### Net spin moment per atom and work function across films with (11-20) faces

Logged here are 6 films with (11-20) faces with their net spin moment per atom and work function, computed at the LDA level using GPAW. Before these calculations, all structures were relaxed with PBE.

| crystal | crystal structure | film | net moment per atom (μB) | work function (eV) |
|---|---|---|---|---|
| Co3Ag2Pd(11-20) | – | 8 Å, Pd at the surface | 0.945 | 4.835 |
| MnTe(11-20) | NiAs type | 6.3 Å | 2.023 | 4.798 |
| CoAg(11-20) | WC type | 4.1 Å | 0.929 | 4.704 |
| Co3Ag2Ru(11-20) | – | 8 Å, Ru at the surface | 1.254 | 4.600 |
| AlCo(11-20) | R-3m | 5.4 Å | 0.359 | 4.350 |
| FeCo(11-20) | R-3m | 6.3 Å | 2.160 | 3.866 |

As far as this table goes, knowing the net spin moment per atom of a crystal tells one little about its work function. The 3 crystals that contain silver have a mean work function of 4.713 eV, against 4.338 eV for the others. Of the crystals listed, Co3Ag2Pd(11-20) has the largest work function, at 4.835 eV, whilst FeCo(11-20) has the smallest, at 3.866 eV.